Calculated band gap, ionisation energy and electron affinity for films that contain oxygen

All 7 films that contain oxygen in the table were run with HSEsol in the unnamed plane-wave code, and the columns give band gap, ionisation energy and electron affinity. Structures came from an earlier relaxation with HSE06.

| crystal | crystal structure | film | band gap (eV) | ionisation energy (eV) | electron affinity (eV) |
|---|---|---|---|---|---|
| SnPb3O6(11-20) | R-3 | 5.9 Å | 2.5 | 5.9 | 3.4 |
| CuWO4(010) | P2/c | 16.6 Å | 2.7 | 9.2 | 6.5 |
| Sr2ScBiO6(11-20) | R-3 | 11.6 Å | 2.9 | 7.0 | 4.1 |
| ZnGeO3(10-11) | R-3 | 4.1 Å | 3.9 | 7.5 | 3.6 |
| ZrGe2O6(10-11) | P-31m | 12.4 Å | 5.0 | 8.3 | 3.3 |
| ScHfTaO6(100) | P4_2nm | 4.8 Å | 5.6 | 8.9 | 3.3 |
| YTaO4(110) | C2/c | 4.7 Å | 5.9 | 7.4 | 1.6 |

Crystals with a larger band gap mostly have a smaller electron affinity, though not in every case. Against the tendency, Sr2ScBiO6(11-20) and SnPb3O6(11-20) stand the other way round in electron affinity: Sr2ScBiO6(11-20) has the larger band gap (2.9 eV vs. 2.5 eV), but an electron affinity of 4.1 eV, which is larger than 3.4 eV.